Listed are 7 silver interstitials together with their defect formation energy and density of states near the Fermi level. The numbers come from calculations with PBEsol, run in VASP.

\begin{tabular}{lrrrr}
\hline
crystal & crystal structure & defect & defect formation energy (eV) & DOS within 0.4 eV of the Fermi level (states/eV per atom) \\
\hline
CoAgSi4 & R-3m & Ag interstitial, cell of 25 atoms & 0.5 & 0.285 \\
AgSbTe2 & R-3m & Ag interstitial, cell of 29 atoms & 1.1 & 0.279 \\
LaAg2 & cubic Laves & Ag interstitial, cell of 25 atoms & 1.2 & 0.741 \\
InAg3 & Cmmm & Ag interstitial, +0.5\% biaxial strain in the (110) plane, cell of 33 atoms & 2.2 & 0.284 \\
AlAg & R-3m & Ag interstitial, cell of 33 atoms & 2.5 & 0.319 \\
Ag2F & CdI2 type & Ag interstitial, cell of 28 atoms & 2.8 & 0.147 \\
Al5Ag2 & R-3m & Ag interstitial, cell of 29 atoms & 3.0 & 0.337 \\
\hline
\end{tabular}

At 0.741 states/eV per atom, the Ag interstitial in LaAg2 tops the table in density of states near the Fermi level, while the Ag interstitial in Ag2F sits at the bottom with 0.147 states/eV per atom. Knowing the defect formation energy of a crystal here tells you little about its density of states near the Fermi level, because the two do not track each other in any clear way.